## Calculated minimum direct gap and mean nearest-neighbour distance of crystals of space group Pnma

Calculated values of the minimum direct gap and mean nearest-neighbour distance for 11 crystals of space group Pnma are summarized below. The calculations used PBEsol+D3 as implemented in SIESTA. The mean atomic mass is given for reference and follows from the formula, not from the calculations.

```
crystal	minimum direct gap (eV)	mean atomic mass (u)	mean nearest-neighbour distance (Å)
BaI2	3.49	130.38	3.46
BiSI	1.57	122.65	2.84
BiIO	2.11	117.29	2.56
BiSBr	1.79	106.98	2.79
BaBr2	4.39	99.05	3.23
Sb2Se3	0.80	96.09	2.73
BiSCl	1.64	92.16	2.75
SbOF	3.25	52.25	2.06
CaF2	7.85	26.02	2.29
NaMgF3	6.77	20.86	2.05
Li2S	3.91	15.31	2.39
```

In general, the mean nearest-neighbour distance is larger where the mean atomic mass is higher, with some exceptions. BiIO runs against this trend. Its mean atomic mass is higher than that of BaBr2 (117.29 u against 99.05 u), yet its mean nearest-neighbour distance is smaller (2.56 Å against 3.23 Å). The values of the mean nearest-neighbour distance span a range between NaMgF3, at 2.05 Å, and BaI2, at 3.46 Å.